## Crystals that contain titanium, calculated Young's modulus, bulk modulus and density

In the table, 6 crystals that contain titanium are given with their Young's modulus, bulk modulus and density, which were obtained from RPBE calculations in SIESTA.

\begin{tabular}{lrrr}
\hline
crystal & Young's modulus (GPa) & bulk modulus (GPa) & density (g/cm³) \\
\hline
TiAlRu2 (Heusler) & 238.42 & 196.00 & 7.991 \\
TiMoN2 (P-3m1) & 495.38 & 293.33 & 7.091 \\
Ti2SiGe (C2/m) & 129.84 & 114.33 & 5.111 \\
TiCdSO2 (P4/mmm) & 150.35 & 108.53 & 4.866 \\
TiC (P6\_3/mmc) & 205.66 & 186.39 & 4.018 \\
TiO2 (Fd-3m) & 47.45 & 88.07 & 1.766 \\
\hline
\end{tabular}

A tendency can be seen for the bulk modulus to be higher in crystals whose Young's modulus is higher. TiCdSO2 and Ti2SiGe go against this. Although the Young's modulus of TiCdSO2 (150.35 GPa) is higher than that of Ti2SiGe (129.84 GPa), a lower bulk modulus is obtained for TiCdSO2: 108.53 GPa against 114.33 GPa.

Slightly larger volumes than measured are typical for RPBE, so the densities listed here are likely slightly too low.